**Calculated density, formation energy and mean nearest-neighbour distance of crystals of space group P4/mmm that contain nitrogen**

For 11 crystals of space group P4/mmm that contain nitrogen, the density, formation energy and mean nearest-neighbour distance below were calculated with HSE06 in VASP. The formula alone fixes the mean atomic mass, so it is not a result of the calculations.

| crystal | mean atomic mass (u) | density (g/cm³) | formation energy (eV/atom) | mean nearest-neighbour distance (Å) |
|---|---|---|---|---|
| LuMgNO | 57.32 | 7.9 | -2.2503 | 2.23 |
| LaMgNO | 48.31 | 5.3 | -1.8147 | 2.33 |
| YMgNO | 35.80 | 4.7 | -2.2133 | 2.25 |
| SrCa2SbN | 60.71 | 4.1 | -1.0922 | 2.67 |
| MgScNO | 24.82 | 3.9 | -2.4131 | 2.18 |
| Ca2MgSbN | 48.05 | 3.9 | -1.0038 | 2.50 |
| SrCa2AsN | 51.34 | 3.7 | -1.0699 | 2.61 |
| Ca2MgAsN | 38.68 | 3.3 | -1.0505 | 2.43 |
| SrCa2PN | 42.55 | 3.1 | -0.9777 | 2.59 |
| Mg3BN3 | 17.96 | 2.8 | -0.8914 | 1.75 |
| Ca2MgPN | 29.89 | 2.7 | -0.9866 | 2.40 |

Crystals with a higher density mostly have a lower formation energy. An exception: LaMgNO has a higher density than MgScNO (5.3 g/cm³ against 3.9 g/cm³), and still its formation energy of -1.8147 eV/atom is higher than that of MgScNO, -2.4131 eV/atom.